The table below lists formation energy, net spin moment per atom and density for 16 crystals that contain germanium. All values were calculated at the PBEsol level with VASP.

```
crystal      structure  formation energy (eV/atom)  net moment per atom (μB)  density (g/cm³)
FeSiGe          I4/mmm                     −0.3085                       0.0              6.6
Co3MoGe4            R3                     −0.1791                       0.1              9.0
CoNi3GePb         P3m1                      0.0283                       0.1             10.8
In2CuGeO6        P-6m2                     −1.3383                       0.1              6.6
Co5NiSi3Ge3       Imm2                     −0.2751                       0.2              8.0
RuGePb2O6         I4/m                     −1.2087                       0.2              9.6
V2Ge2Te5         P-3m1                     −0.0950                       0.5              6.6
Fe2GeN4         spinel                     −0.0593                       0.6              6.2
Mn2CoCuGe2       P-6m2                     −0.1068                       0.9              8.6
Pr2InGe2        P4/mbm                     −0.7162                       0.9              7.7
MnNi2Ge        Heusler                     −0.2427                       0.9              8.7
Mn2CoPdGe2       P-6m2                     −0.1896                       1.0              9.0
Mn2GaCo4Ge        R-3m                     −0.2761                       1.1              9.0
Fe3Ge         P6_3/mmc                     −0.1366                       1.6              8.7
Fe6NiGe         P4/mmm                     −0.0367                       1.8              8.6
Eu4AgAuGe2      P4/mmm                     −0.6463                       3.4              9.0
```

The largest net spin moment per atom in the table belongs to Eu4AgAuGe2 (3.4 μB), the smallest to FeSiGe (0.0 μB). No clear relation between the density and the net spin moment per atom is apparent in this table.